## Results for crystals of space group P3m1: effective hole mass, elastic constant C11, effective electron mass and mean nearest-neighbour distance

The table below lists the effective hole mass, elastic constant C11, effective electron mass and mean nearest-neighbour distance of 19 crystals of space group P3m1, calculated with r2SCAN in the unnamed code.

```
crystal	hole mass (mₑ)	C11 (GPa)	electron mass (mₑ)	mean nearest-neighbour distance (Å)
Pb6TeSe5	0.32	46.04	0.25	3.0346
Zn3CdTe3Se	0.31	76.50	0.13	2.6263
Zn5CdTe5S	0.35	78.21	0.17	2.5892
MgZnSe2	0.41	86.56	0.16	2.4855
AlGa2In3As6	0.11	112.69	0.04	2.5235
AgGaS2	0.56	113.07	0.33	2.4441
ScAgS2	0.48	114.28	0.93	2.5110
AlGa2Sb2As	0.12	116.57	0.09	2.5557
Zn5CdS3O3	0.42	137.99	0.15	2.0820
AlGaBAs3	0.17	154.63	0.12	2.2677
Rb2KTaNb2O9	1.70	229.93	0.81	2.0788
AlGaIn4N6	0.24	245.23	0.08	2.0423
AlGa2In3N6	0.37	265.50	0.11	2.0015
YAlInN3	0.73	336.12	0.47	2.2407
SiSnC2	0.50	351.67	0.40	1.9537
Y3Sc2InN6	0.45	356.37	0.36	2.3432
GaAlN2	0.64	385.17	0.25	1.9057
GeC	0.44	429.64	0.42	1.9761
B2PN	0.31	464.73	0.41	1.6965
```

The highest elastic constant C11 in the table belongs to B2PN, at 464.73 GPa, and the lowest to Pb6TeSe5, at 46.04 GPa. Crystals with a larger mean nearest-neighbour distance generally have a lower elastic constant C11, although the trend is not without exceptions.

Compare Y3Sc2InN6 with Rb2KTaNb2O9: the former has the larger mean nearest-neighbour distance, at 2.3432 Å against 2.0788 Å, but its elastic constant C11 of 356.37 GPa is higher than the 229.93 GPa of Rb2KTaNb2O9. The 6 crystals that contain nitrogen have a mean elastic constant C11 of 342.19 GPa, compared with 157.52 GPa for the rest. AlGaBAs3 and YAlInN3 have almost the same mean nearest-neighbour distance (2.2677 Å and 2.2407 Å) but clearly different values of elastic constant C11 (154.63 GPa and 336.12 GPa).